Distance to the site's neighbours, change in volume per atom and density of states near the Fermi level for point defects in crystals that contain mercury

Below are the distance to the site's neighbours, change in volume per atom and density of states near the Fermi level of 9 point defects in crystals that contain mercury. All values were calculated at the PBEsol level with the unnamed plane-wave code.

| crystal | crystal structure | defect | mean distance to neighbours (Å) | change in volume (%) | DOS within 0.4 eV of the Fermi level (states/eV per atom) |
|---|---|---|---|---|---|
| Ti4HgPbC2 | P-6m2 | Ge-doped, cell of 32 atoms | 3.02 | -1.8 | 0.49 |
| HgGeSb2 | R3m | S-doped, cell of 28 atoms | 2.85 | -1.3 | 0.35 |
| InHg | R-3m | Zn-doped, +2.4% biaxial strain in the (0001) plane, cell of 32 atoms | 2.87 | -0.6 | 0.42 |
| LaHg | P4/mmm | 25% Cd, +3% biaxial strain in the (001) plane | 3.57 | 0.3 | 1.12 |
| Li4MgHg2Ge | R3m | Ag-doped, cell of 32 atoms | 2.75 | -1.0 | 0.25 |
| AgAuHg2 | Pmm2 | 12.5% Pd, −1.5% biaxial strain in the (001) plane | 2.94 | -0.8 | 0.31 |
| CaHg | Cmmm | In-doped, +1% biaxial strain in the (110) plane, cell of 32 atoms | 3.28 | 0.2 | 0.60 |
| Ag2HgSnTe2Se2 | Fmm2 | In-doped, cell of 32 atoms | 2.70 | -0.4 | 0.25 |
| Ag5HgSn2 | Pm | In-doped, cell of 32 atoms | 2.98 | -0.4 | 0.25 |

On the whole, the distance to the site's neighbours follows the density of states near the Fermi level: where the density of states near the Fermi level is higher, the distance to the site's neighbours is usually larger too. An exception is S-doped HgGeSb2: its density of states near the Fermi level (0.35 states/eV per atom) is higher than that of In-doped Ag5HgSn2 (0.25 states/eV per atom), yet its distance to the site's neighbours (2.85 Å) is smaller than that of In-doped Ag5HgSn2 (2.98 Å). Averaged over the 3 crystals that contain silver, the density of states near the Fermi level is 0.27 states/eV per atom. For the rest of the table the mean is 0.54 states/eV per atom.